# Computed values of shear modulus, bulk modulus and volume per atom in crystals that contain oxygen

This table covers 16 crystals that contain oxygen. For each crystal it gives shear modulus, bulk modulus and volume per atom. The values come from MACE-MPA-0 calculations run in MACE 0.3.16.

| crystal | shear modulus (GPa) | bulk modulus (GPa) | volume per atom (Å³) |
|---|---|---|---|
| K3NaTe2O6 (P-3) | 14 | 26.6 | 19.222 |
| Si3C2O10 (C2) | 26 | 29.5 | 15.642 |
| Li2SeO4 (Cmcm) | 23 | 54.1 | 11.479 |
| CuSiH2O4 (Pm) | 56 | 76.8 | 7.955 |
| ZrHfTiVO8 (Pm) | 19 | 88.2 | 19.203 |
| MgZn6CdO8 (Imm2) | 28 | 104.8 | 13.525 |
| Ba3ZrPb2O9 (P-3m1) | 63 | 117.5 | 16.087 |
| SrLi2TaNbO7 (P4/nmm) | 70 | 119.9 | 12.411 |
| Ba2TiRuO6 (Amm2) | 63 | 133.9 | 13.407 |
| NaLaRu2O6 (Amm2) | 57 | 137.4 | 12.058 |
| ZrHf2NbO8 (P2) | 38 | 146.2 | 14.166 |
| Zn3CdO4 (P4/mmm) | 52 | 153.6 | 11.160 |
| KLaZr2O6 (Fm-3m) | 84 | 163.6 | 14.528 |
| SrAl2SnO6 (P4/mmm) | 51 | 165.4 | 10.858 |
| Al4CdCuO8 (F-43m) | 68 | 167.9 | 10.332 |
| Ta2AlRhO8 (Imm2) | 88 | 195.6 | 11.114 |

- As a rule, the shear modulus is higher in crystals whose bulk modulus is higher.
- SrAl2SnO6 and SrLi2TaNbO7 are an example of an exception. Although the bulk modulus of SrAl2SnO6 is higher, at 165.4 GPa against 119.9 GPa, its shear modulus is lower, at 51 GPa against 70 GPa.
- The shear modulus ranges from 14 GPa for K3NaTe2O6 to 88 GPa for Ta2AlRhO8.
- Consider the 3 crystals that contain aluminium. Their shear modulus averages 69 GPa. The remaining crystals average 46 GPa.
- For KLaZr2O6 the bulk modulus is 163.6 GPa, and for SrAl2SnO6 it is 165.4 GPa. These are close. The shear modulus is 84 GPa and 51 GPa, which is a clear difference.